## The mean nearest-neighbour distance and surface energy of films with (001) faces

The table below lists the mean nearest-neighbour distance and surface energy of 10 films with (001) faces, as calculated with PET-OMAD-S in UPET 0.3.1.

| crystal | crystal structure | film | mean nearest-neighbour distance (Å) | surface energy (J/m²) |
|---|---|---|---|---|
| Ru(001) | fcc | 13.1 Å | 2.60 | 3.28 |
| MgO(001) | rock salt | 4.3 Å | 2.11 | 0.99 |
| MgAl4(001) | C2/m | 12.5 Å | 2.85 | 1.16 |
| Li2Pt3B(001) | P4_332 | 10.1 Å | 2.25 | 1.66 |
| ZnO(001) | rock salt | 10.7 Å | 2.12 | 0.69 |
| Pb3Te2Se(001) | Immm | 13.4 Å | 3.02 | 0.31 |
| Nb(001) | bcc | 19.6 Å | 2.80 | 2.43 |
| Mg2ZnSi2(001) | P2/c | 13.3 Å | 2.54 | 0.83 |
| NbPdSi(001) | Pnma | 14.8 Å | 2.49 | 2.34 |
| Ba2SnO4(001) | I4/mmm | 6.6 Å | 2.28 | 0.52 |

Across these crystals, the mean nearest-neighbour distance varied without any evident pattern with respect to the surface energy.